# Basal-plane Drude plasma energy, c-axis phonon-limited resistivity at 300 K and density of states near the Fermi level of crystals that contain gold

For 8 crystals that contain gold, basal-plane Drude plasma energy, c-axis phonon-limited resistivity at 300 K and density of states near the Fermi level were calculated with r2SCAN in the unnamed code and are tabulated below.

```
crystal  structure  basal-plane Drude plasma energy (eV)  c-axis phonon-limited resistivity at 300 K (μΩ cm)  DOS within 0.2 eV of the Fermi level (states/eV per atom)
InAg2Au     P4/mmm                                 8.727                                                7.22                                                      0.273
InAu5          R32                                 7.598                                                9.76                                                      0.283
CoAuSn4     P4/mmm                                 4.883                                               17.96                                                      0.437
NiAuSn2      P-3m1                                 7.048                                               20.12                                                      0.424
Cu3Au       I4/mmm                                 8.011                                                2.37                                                      0.276
TiAu        P4/nmm                                 4.519                                               32.80                                                      0.503
Au3Pt       I4/mmm                                 6.667                                                2.25                                                      0.299
AuPt2       I4/mmm                                 6.643                                               14.22                                                      1.196
```

- The density of states near the Fermi level ranges from 0.273 states/eV per atom for InAg2Au to 1.196 states/eV per atom for AuPt2.
- Basal-plane Drude plasma energy and density of states near the Fermi level tend to move in opposite directions across the table.
- NiAuSn2 and Au3Pt run against this trend. The basal-plane Drude plasma energy of NiAuSn2 is higher (7.048 eV against 6.667 eV), but its density of states near the Fermi level is higher (0.424 states/eV per atom against 0.299 states/eV per atom).
- Au3Pt and AuPt2 match closely in basal-plane Drude plasma energy, at 6.667 eV and 6.643 eV, yet their densities of states near the Fermi level are 0.299 states/eV per atom and 1.196 states/eV per atom.